Crystals of space group Pmm2: formation energy, band gap and density

Below are 17 crystals of space group Pmm2. The formation energy, band gap and density in the table come from r2SCAN+D3(BJ) calculations run in GPAW.

| crystal | formation energy (eV/atom) | band gap (eV) | density (g/cm³) |
|---|---|---|---|
| VReMo2S8 | -0.9391 | 0.000 | 5.490 |
| NbW2MoSe8 | -0.7471 | 0.000 | 7.918 |
| TaW3S8 | -1.0723 | 0.000 | 7.505 |
| NbW2MoS8 | -1.0894 | 0.000 | 6.192 |
| NbWMo2Se8 | -0.7786 | 0.000 | 7.346 |
| TiW2MoSe8 | -0.7616 | 0.000 | 7.625 |
| Ta2WMoS8 | -1.1485 | 0.000 | 6.654 |
| TaMoSn2S8 | -0.5823 | 0.000 | 5.056 |
| NbW3Se8 | -0.7129 | 0.000 | 8.503 |
| NbMo3Se8 | -0.8106 | 0.000 | 6.766 |
| InBN2 | -0.0215 | 0.199 | 4.776 |
| InB3PN3 | -0.1274 | 0.441 | 3.714 |
| Be2Cd2TeSe3 | -0.6595 | 1.425 | 5.364 |
| ZnBe2CdTeSe3 | -0.6918 | 1.567 | 5.265 |
| AlB3PN3 | -0.6216 | 1.847 | 2.425 |
| Zn2Be2TeSe3 | -0.7434 | 2.109 | 5.116 |
| AlBN2 | -0.9429 | 2.961 | 2.356 |

The extremes of the density are NbW3Se8 at 8.503 g/cm³ and AlBN2 at 2.356 g/cm³. The density and the band gap tend to move in opposite directions in this table. The trend breaks for Be2Cd2TeSe3 and TaMoSn2S8. Although Be2Cd2TeSe3 has the higher density of the two (5.364 g/cm³ and 5.056 g/cm³), its band gap is larger, at 1.425 eV against 0.000 eV. Compare TaMoSn2S8 and Zn2Be2TeSe3: almost equal in density (5.056 g/cm³ vs. 5.116 g/cm³), yet the band gap differs clearly (0.000 eV vs. 2.109 eV). Of these crystals, 4 contain boron. Their mean density is 3.318 g/cm³, while the others have a mean of 6.523 g/cm³.